## Crystals of space group P-43m, with calculated mean nearest-neighbour distance, bulk modulus, linear thermal expansion coefficient at 300 K and transverse speed of sound

Here you will find 10 crystals of space group P-43m, each with its mean nearest-neighbour distance, bulk modulus, linear thermal expansion coefficient at 300 K and transverse speed of sound. None of these values are measured. They come from PET-OMAD-S calculations run in UPET 0.3.1.

```
crystal	mean nearest-neighbour distance (Å)	bulk modulus (GPa)	linear thermal expansion at 300 K (×10⁻⁶/K)	transverse speed of sound (km/s)
Li4Al4SiGe3	2.56	58.85	13.42	3.88
Zn4TeS3	2.38	66.85	6.30	2.48
Li4Zn4AsP3	2.47	64.94	15.68	3.51
Cu3AgI4	2.61	43.53	11.03	1.37
Al4P3N	2.12	101.47	2.82	4.51
Li4MgZn3As4	2.56	53.88	16.22	3.01
Li4ZnCd3As4	2.63	51.80	15.68	2.51
In3BN4	1.82	170.40	4.62	3.53
Li4Zn3CdAs4	2.56	56.33	16.07	2.78
Al3InAs4	2.49	63.19	4.28	2.74
```

As a rule, the mean nearest-neighbour distance is smaller where the bulk modulus is higher. This is a tendency, not a strict law. Li4ZnCd3As4 and Cu3AgI4 are an example where the tendency fails: the bulk modulus of Li4ZnCd3As4 is higher (51.80 GPa against 43.53 GPa), and still its mean nearest-neighbour distance, 2.63 Å, is larger than the 2.61 Å found for Cu3AgI4.